### Crystals that contain antimony and their calculated minimum direct gap and shear modulus

The following table holds 17 crystals that contain antimony. For each of them the minimum direct gap and shear modulus were calculated with PBEsol, and the program used was Quantum ESPRESSO 7.5.

```json
[
  {"crystal": "B6Sb (R-3m)", "minimum direct gap (eV)": 2.4, "shear modulus (GPa)": 138},
  {"crystal": "BaTaSbO6 (F-43m)", "minimum direct gap (eV)": 2.6, "shear modulus (GPa)": 117},
  {"crystal": "K2SrSb2O7 (I4/mmm)", "minimum direct gap (eV)": 1.0, "shear modulus (GPa)": 54},
  {"crystal": "VRuSb (half-Heusler)", "minimum direct gap (eV)": 1.1, "shear modulus (GPa)": 50},
  {"crystal": "Al2GaSbP2 (Imm2)", "minimum direct gap (eV)": 0.7, "shear modulus (GPa)": 40},
  {"crystal": "AlGa2SbAs2 (Imm2)", "minimum direct gap (eV)": 0.4, "shear modulus (GPa)": 37},
  {"crystal": "AlGa3Sb2As2 (P-4m2)", "minimum direct gap (eV)": 0.3, "shear modulus (GPa)": 35},
  {"crystal": "Al2GaSb2P (Imm2)", "minimum direct gap (eV)": 0.5, "shear modulus (GPa)": 34},
  {"crystal": "LaPtSb (half-Heusler)", "minimum direct gap (eV)": 0.3, "shear modulus (GPa)": 33},
  {"crystal": "AlGaSbAs (R3m)", "minimum direct gap (eV)": 0.4, "shear modulus (GPa)": 33},
  {"crystal": "Al2GaSb2As (Imm2)", "minimum direct gap (eV)": 0.5, "shear modulus (GPa)": 32},
  {"crystal": "CuSbS2 (P3m1)", "minimum direct gap (eV)": 0.4, "shear modulus (GPa)": 31},
  {"crystal": "LiSbS2 (R-3m)", "minimum direct gap (eV)": 0.9, "shear modulus (GPa)": 30},
  {"crystal": "NaLi2Sb (Heusler)", "minimum direct gap (eV)": 1.7, "shear modulus (GPa)": 25},
  {"crystal": "SrCa2Sb2 (P-3m1)", "minimum direct gap (eV)": 1.8, "shear modulus (GPa)": 17},
  {"crystal": "KMgSb (P4/nmm)", "minimum direct gap (eV)": 1.3, "shear modulus (GPa)": 16},
  {"crystal": "Na3Sb (Fm-3m)", "minimum direct gap (eV)": 0.5, "shear modulus (GPa)": 12}
]
```

The shear modulus is highest for B6Sb, at 138 GPa, and lowest for Na3Sb, at 12 GPa. Knowing the minimum direct gap of a crystal in this table tells us little about its shear modulus.